Calculations with PBE in Quantum ESPRESSO 7.5 gave the density of states near the Fermi level and substitution energy of the 6 selenium-doped crystals listed here.

| crystal | crystal structure | defect | DOS within 0.4 eV of the Fermi level (states/eV per atom) | substitution energy (eV) |
|---|---|---|---|---|
| AlGaPN | Pmm2 | Se-doped, cell of 32 atoms | 0.07 | -0.16 |
| Ga3AsPN | P3m1 | Se-doped, cell of 24 atoms | 0.08 | -0.07 |
| Y2C2IBr | – | Se-doped, sheet, cell of 24 atoms | 0.25 | 0.88 |
| InN | rock salt | Se-doped, cell of 32 atoms | 0.05 | 1.06 |
| Zr2Hf2CN3 | R3m | Se-doped, cell of 32 atoms | 0.29 | 4.27 |
| ZrNbN2 | P-3m1 | Se-doped, cell of 32 atoms | 0.33 | 4.30 |

- Se-doped ZrNbN2 had the highest density of states near the Fermi level in the table (0.33 states/eV per atom), and Se-doped InN had the lowest density of states near the Fermi level (0.05 states/eV per atom).
- A higher substitution energy generally went together with a higher density of states near the Fermi level.
- Se-doped InN and Se-doped Ga3AsPN did not follow this tendency. Se-doped InN had the higher substitution energy of the two (1.06 eV against -0.07 eV), but its density of states near the Fermi level of 0.05 states/eV per atom was lower than the 0.08 states/eV per atom of Se-doped Ga3AsPN.

Each defect was neutral, and its energy was calculated for atoms exchanged with the pure elements.